Calculations with PET-MAD-S 1.6 in UPET 0.3.1 provided the shear modulus, elastic constant C13 and elastic constant C44 of the 9 crystals that contain carbon in the table.

```
crystal,shear modulus (GPa),C13 (GPa),C44 (GPa)
ZrNb4C2N3 (R3m),117.38,203,157
TaNbCN (P321),156.70,137,169
NbWC (P4/nmm),132.61,184,114
Ge5Sn4C (R3m),20.23,33,22
Si4SnC5 (I-4),158.91,122,208
SiPb2C (R3m),26.71,36,24
Si6GeC3 (R3m),82.00,74,85
Ti4AlSbC2 (P-6m2),94.75,69,94
Ta2V3CN4 (I4/mmm),142.48,109,101
```

For most pairs of crystals in the table, the one with the higher elastic constant C44 also has the higher shear modulus. An exception is ZrNb4C2N3: its elastic constant C44 is higher than that of Ta2V3CN4 (157 GPa against 101 GPa), yet its shear modulus is lower (117.38 GPa against 142.48 GPa). The mean elastic constant C44 is 147 GPa over the 3 entries that contain niobium and 89 GPa over all other entries.